Listed here are the maximum zone-centre phonon frequency without LO shift, bulk modulus, shear modulus and formation energy of 12 crystals of 5 elements. Each value was computed with MACE-MPA-0 in MACE 0.3.16.

```
crystal,structure,"max. phonon at Γ, no LO shift (cm⁻¹)",bulk modulus (GPa),shear modulus (GPa),formation energy (eV/atom)
AlGaIn2Sb2As2,Fmm2,295.07,50,22,-0.2045
Al6Co2NiCuAg2,Pmm2,343.51,131,41,-0.2977
Tl2SnBiAsS6,P3,326.17,24,10,-0.3337
Li2ZnSiSe2S2,C2,474.40,40,19,-0.9116
AlInSiGeO7,P1,1004.51,152,67,-2.3962
LaLuCu2Te2O2,P4mm,411.45,70,16,-1.9012
Ca3Li3SbAsP,P-6,335.49,44,32,-0.9819
Na12In2CuAgO8,Amm2,588.88,35,14,-1.1861
Ca2MgAs2H4O10,P-1,2978.91,76,39,-2.0164
AlGa2InBi3As,Cm,255.13,41,15,-0.0272
CoPdPt2Si2Ge2,Pm,349.19,161,60,-0.5208
BaSrTiSnO6,F-43m,742.23,150,94,-2.7947
```

Crystals with a higher maximum zone-centre phonon frequency without LO shift mostly have a lower formation energy. An exception is Ca2MgAs2H4O10. It has a higher maximum zone-centre phonon frequency without LO shift than BaSrTiSnO6 (2978.91 cm⁻¹ and 742.23 cm⁻¹), yet a higher formation energy (-2.0164 eV/atom and -2.7947 eV/atom). The mean maximum zone-centre phonon frequency without LO shift is 1145.20 cm⁻¹ for the 5 crystals that contain oxygen and 339.85 cm⁻¹ for the rest. Ca2MgAs2H4O10 has the highest maximum zone-centre phonon frequency without LO shift in the table, 2978.91 cm⁻¹. AlGa2InBi3As has the lowest maximum zone-centre phonon frequency without LO shift, 255.13 cm⁻¹.